The table lists the maximum gap near the Fermi level and maximum atomic spin moment of 8 point defects in crystals that contain fluorine. All values were calculated with HSE06 in the unnamed code. These calculations use structures that were relaxed with PBEsol.

```
crystal     crystal structure                                                               defect  max. gap near the Fermi level (eV)  max. spin moment of an atom (μB)
MnNiF4                   Cmmm                                         Mn vacancy, cell of 23 atoms                               1.927                              4.19
Fe2TeSO8F2                 C2                            O vacancy (site 3 of 4), cell of 27 atoms                               2.525                              4.05
CoF2                 P4_2/mnm  Cu-doped, −1.6% biaxial strain in the (001) plane, cell of 24 atoms                               2.339                              2.63
NaLiCr2F8                Immm                                           Pb-doped, cell of 36 atoms                               3.344                              2.41
RbBF4                    Cmcm                                           Zn-doped, cell of 36 atoms                               6.469                              0.28
CdPtF6                    R-3                                         Cd vacancy, cell of 31 atoms                               2.774                              0.26
SrCaF4                 P4/mmm                                         Sr vacancy, cell of 47 atoms                               8.357                              0.23
K2TiF6                  P-3m1                                          K vacancy, cell of 26 atoms                               6.663                              0.13
```

A larger maximum atomic spin moment usually means a smaller maximum gap near the Fermi level in this table. The link is a tendency, not an exact one. An exception appears with the O vacancy in Fe2TeSO8F2 and Cu-doped CoF2. Of the two, the O vacancy in Fe2TeSO8F2 has the larger maximum atomic spin moment: 4.05 μB versus 2.63 μB. Its maximum gap near the Fermi level, however, is larger: 2.525 eV versus 2.339 eV. The largest maximum atomic spin moment in the table is that of the Mn vacancy in MnNiF4. The smallest is that of the K vacancy in K2TiF6.